Computed density of states near the Fermi level and work function for films with (10-10) faces that contain carbon

The density of states near the Fermi level and work function of 10 films with (10-10) faces that contain carbon fill the table below. None of these numbers is measured. GPAW computes them all with PBE. All calculations start from crystal structures that PBEsol has already relaxed.

```json
[
  {"crystal": "LiC6(10-10)", "crystal structure": "P6/mmm", "film": "7.5 Å", "DOS within 0.2 eV of the Fermi level (states/eV per atom)": 0.32, "work function (eV)": 5.5},
  {"crystal": "Ti3Mo3C2N4(10-10)", "crystal structure": "–", "film": "7 Å, C at the surface", "DOS within 0.2 eV of the Fermi level (states/eV per atom)": 0.48, "work function (eV)": 4.4},
  {"crystal": "Hf2TiC3(10-10)", "crystal structure": "P-3m1", "film": "8.3 Å", "DOS within 0.2 eV of the Fermi level (states/eV per atom)": 0.54, "work function (eV)": 3.6},
  {"crystal": "TiNbC2(10-10)", "crystal structure": "R-3m", "film": "4.5 Å", "DOS within 0.2 eV of the Fermi level (states/eV per atom)": 0.71, "work function (eV)": 4.1},
  {"crystal": "Ta2C(10-10)", "crystal structure": "CdI2 type", "film": "16.1 Å", "DOS within 0.2 eV of the Fermi level (states/eV per atom)": 0.58, "work function (eV)": 3.7},
  {"crystal": "TaC(10-10)", "crystal structure": "P6_3mc", "film": "14.7 Å", "DOS within 0.2 eV of the Fermi level (states/eV per atom)": 0.36, "work function (eV)": 4.7},
  {"crystal": "TiTaC2(10-10)", "crystal structure": "R-3m", "film": "5.4 Å", "DOS within 0.2 eV of the Fermi level (states/eV per atom)": 0.63, "work function (eV)": 4.2},
  {"crystal": "Zr3CN2(10-10)", "crystal structure": "–", "film": "8 Å, C at the surface", "DOS within 0.2 eV of the Fermi level (states/eV per atom)": 0.39, "work function (eV)": 4.6},
  {"crystal": "SiC(10-10)", "crystal structure": "NiAs type", "film": "7.4 Å", "DOS within 0.2 eV of the Fermi level (states/eV per atom)": 0.41, "work function (eV)": 6.0},
  {"crystal": "MoC(10-10)", "crystal structure": "NiAs type", "film": "7.5 Å", "DOS within 0.2 eV of the Fermi level (states/eV per atom)": 0.40, "work function (eV)": 4.5}
]
```

The largest work function belongs to SiC(10-10) (6.0 eV) and the smallest to Hf2TiC3(10-10) (3.6 eV). Where the density of states near the Fermi level is higher, the work function tends to be smaller. With a density of states near the Fermi level of 0.71 states/eV per atom, TiNbC2(10-10) outranks Hf2TiC3(10-10) at 0.54 states/eV per atom. Its work function, however, comes out larger: 4.1 eV for TiNbC2(10-10) against 3.6 eV for Hf2TiC3(10-10).